For 9 films with (010) faces that contain germanium, the mean nearest-neighbour distance and surface energy were obtained from PET-OMat-S calculations carried out in UPET 0.3.1, and the results are compiled below.

```json
[
  {"crystal": "CoNiSiGe(010)", "crystal structure": "Pmn2_1", "film": "15.8 Å", "mean nearest-neighbour distance (Å)": 2.32, "surface energy (J/m²)": 1.85},
  {"crystal": "NiPtGe2(010)", "crystal structure": "P2_1/c", "film": "5.9 Å", "mean nearest-neighbour distance (Å)": 2.41, "surface energy (J/m²)": 0.85},
  {"crystal": "Na3AlGeSe(010)", "crystal structure": "Ima2", "film": "13.8 Å", "mean nearest-neighbour distance (Å)": 2.77, "surface energy (J/m²)": 0.23},
  {"crystal": "Si2GeN4(010)", "crystal structure": "P2_1/m", "film": "7.5 Å", "mean nearest-neighbour distance (Å)": 1.71, "surface energy (J/m²)": 2.41},
  {"crystal": "TiPtGe2(010)", "crystal structure": "Pmc2_1", "film": "19.3 Å", "mean nearest-neighbour distance (Å)": 2.56, "surface energy (J/m²)": 1.22},
  {"crystal": "Ge2Sn2Te3Se(010)", "crystal structure": "Cm", "film": "8.6 Å", "mean nearest-neighbour distance (Å)": 2.78, "surface energy (J/m²)": 0.18},
  {"crystal": "PtGe(010)", "crystal structure": "Pnma", "film": "5.5 Å", "mean nearest-neighbour distance (Å)": 2.49, "surface energy (J/m²)": 1.02},
  {"crystal": "NbIrGe(010)", "crystal structure": "Pnma", "film": "7.8 Å", "mean nearest-neighbour distance (Å)": 2.52, "surface energy (J/m²)": 2.07},
  {"crystal": "PtGe2(010)", "crystal structure": "Pnnm", "film": "6.2 Å", "mean nearest-neighbour distance (Å)": 2.52, "surface energy (J/m²)": 0.88}
]
```

A larger mean nearest-neighbour distance is generally accompanied by a lower surface energy, although the trend is not strict. An exception is provided by TiPtGe2(010) and NiPtGe2(010): TiPtGe2(010) has the larger mean nearest-neighbour distance (2.56 Å against 2.41 Å), yet its surface energy is higher (1.22 J/m² against 0.85 J/m²). The mean nearest-neighbour distances range from 1.71 Å for Si2GeN4(010) to 2.78 Å for Ge2Sn2Te3Se(010).